All maximum zone-centre phonon frequency without LO shift, formation energy, density and minimum direct gap values for the 11 crystals of space group P-4m2 below were calculated in the unnamed code at the r2SCAN level.

| crystal | max. phonon at Γ, no LO shift (cm⁻¹) | formation energy (eV/atom) | density (g/cm³) | minimum direct gap (eV) |
|---|---|---|---|---|
| Al3AsP2 | 473 | -0.7046 | 2.830 | 1.8 |
| Ga3AsP2 | 380 | -0.4968 | 4.550 | 1.7 |
| In3AsP2 | 326 | -0.3759 | 5.001 | 0.7 |
| Ga2SbAs | 245 | -0.3094 | 5.425 | 0.3 |
| HgPbS2 | 251 | -0.3037 | 6.402 | 1.2 |
| CdHgTeS | 246 | -0.4182 | 6.477 | 0.1 |
| ScTaO4 | 690 | -3.3398 | 7.632 | 3.4 |
| HfTiO4 | 702 | -3.4308 | 7.677 | 2.8 |
| YTaO4 | 677 | -3.3270 | 8.112 | 3.3 |
| Ti2Pt2SiGe | 343 | -1.0224 | 9.452 | 1.1 |
| ZrTiCo2Bi2 | 250 | -0.3442 | 9.913 | 1.1 |

In general, a higher maximum zone-centre phonon frequency without LO shift goes along with a larger minimum direct gap in this set. In3AsP2 and ZrTiCo2Bi2 go against this: In3AsP2 has the higher maximum zone-centre phonon frequency without LO shift of the two (326 cm⁻¹ against 250 cm⁻¹), yet its minimum direct gap is smaller (0.7 eV against 1.1 eV).

Going down the group in the series Al3AsP2 473 cm⁻¹, Ga3AsP2 380 cm⁻¹, In3AsP2 326 cm⁻¹, the maximum zone-centre phonon frequency without LO shift falls at each step. At one end of the range stands HfTiO4, whose maximum zone-centre phonon frequency without LO shift of 702 cm⁻¹ is the highest in the table, and at the other end Ga2SbAs, with 245 cm⁻¹. Taken separately, the 3 crystals that contain oxygen average 690 cm⁻¹ in maximum zone-centre phonon frequency without LO shift, and the rest average 314 cm⁻¹.